The table lists density, bulk modulus and mean nearest-neighbour distance for 14 crystals that contain phosphorus. All values were obtained from GFN1-xTB calculations in tblite.

| crystal | structure | density (g/cm³) | bulk modulus (GPa) | mean nearest-neighbour distance (Å) |
|---|---|---|---|---|
| In4As3P | P-43m | 5.37 | 55.99 | 2.601 |
| In4AsP3 | I-42m | 4.84 | 63.51 | 2.588 |
| AlGa2In3As3P3 | Cm | 4.76 | 63.23 | 2.450 |
| In7AsP6 | Cm | 4.71 | 65.57 | 2.586 |
| Ga4As3P | P-43m | 4.70 | 60.65 | 2.469 |
| AlGa7SbAs5P2 | Pm | 4.66 | 60.20 | 2.464 |
| Al2Ga4SbAs4P | C2 | 4.58 | 61.23 | 2.456 |
| Ga10SbAsP8 | Pm | 4.08 | 66.18 | 2.447 |
| AlGaIn2P4 | Pm | 3.91 | 71.94 | 2.432 |
| AlGa2In2P5 | Cm | 3.91 | 71.43 | 2.426 |
| Al4SbAs2P | P-42m | 3.81 | 70.02 | 2.404 |
| Al4SbAsP2 | I-42m | 3.43 | 69.64 | 2.404 |
| Al3GaIn2P6 | P3m1 | 3.39 | 70.23 | 2.429 |
| B6PN5 | P-62m | 2.33 | 120.60 | 1.498 |

The data show a tendency for bulk modulus to be lower where mean nearest-neighbour distance is larger. For AlGaIn2P4 and Al4SbAsP2, the trend is reversed: 2.432 Å against 2.404 Å in mean nearest-neighbour distance, but 71.94 GPa against 69.64 GPa in bulk modulus, so the bulk modulus of AlGaIn2P4 is higher. Among the 10 crystals that contain arsenic, the mean bulk modulus is 63.62 GPa. For all others it is 83.55 GPa.